# Table of mean nearest-neighbour distance and surface energy: films that contain indium

Below are mean nearest-neighbour distance and surface energy of 14 films that contain indium, all computed with PET-MAD-S 1.6+D3(BJ) in UPET.

| crystal | crystal structure | film | mean nearest-neighbour distance (Å) | surface energy (J/m²) |
|---|---|---|---|---|
| Ga2InAs3(100) | Imm2 | 8.1 Å | 2.465 | 0.7 |
| AlIn2BN4(100) | I-4 | 11.4 Å | 1.713 | 2.8 |
| In2TeS(100) | Pmn2_1 | 6.3 Å | 2.601 | 0.7 |
| GaInSb2(11-20) | P3m1 | 8.9 Å | 2.681 | 0.5 |
| GaIn2As3(100) | Imm2 | 4.2 Å | 2.474 | 0.6 |
| Sc4AlInN6(010) | Cmmm | 6.7 Å | 2.120 | 1.5 |
| AlGaIn2P4(11-20) | P3m1 | 4.0 Å | 2.367 | 0.7 |
| Ga3In2SbAs4(100) | I-4m2 | 8.4 Å | 2.515 | 0.7 |
| Ga4InAs5(100) | I-4 | 4.6 Å | 2.534 | 1.2 |
| GaIn5P6(10-10) | P31m | 6.2 Å | 2.464 | 0.9 |
| Ga2InSb3(100) | Imm2 | 4.4 Å | 2.650 | 0.5 |
| Sc4InN5(100) | C2/m | 9.2 Å | 2.085 | 3.9 |
| GaIn3N4(11-20) | R3m | 3.4 Å | 1.960 | 1.4 |
| Al2In2BAs5(010) | Cm | 4.0 Å | 2.285 | 0.6 |

The mean nearest-neighbour distance is mostly smaller where the surface energy is higher. Against this tendency, the surface energy of Ga4InAs5(100) exceeds that of Al2In2BAs5(010) (1.2 J/m² against 0.6 J/m²), while its mean nearest-neighbour distance is larger: 2.534 Å against 2.285 Å. For the 4 crystals that contain nitrogen, the mean surface energy comes to 2.4 J/m². The remaining crystals give 0.7 J/m².